Films that contain chlorine: minimum direct gap and surface energy

The table lists minimum direct gap and surface energy for 12 films that contain chlorine, calculated with r2SCAN in VASP.

```
crystal,crystal structure,film,minimum direct gap (eV),surface energy (J/m²)
LaClO(100),P4/nmm,12.4 Å,4.791,0.76
CdHClO(11-20),P6_3mc,3.7 Å,4.019,0.39
ThCl4(110),I4_1/amd,14.9 Å,4.125,0.30
SrCl2(100),Pnnm,6.6 Å,5.859,0.29
KClO3(010),P2_1/m,5.6 Å,6.273,0.23
AgCl(001),rock salt,22.2 Å,2.688,0.23
CaCl2(111),fluorite,3.8 Å,5.847,0.22
BaCl2(001),Pnma,4.7 Å,6.499,0.21
NaCl(001),rock salt,5.6 Å,5.989,0.20
InCl(001),Cmcm,9.0 Å,2.298,0.13
PbCl2(010),Pnma,4.5 Å,3.757,0.11
CsTlICl(110),P4mm,10.3 Å,3.291,0.09
```

The surface energy does not follow the minimum direct gap in any clear way.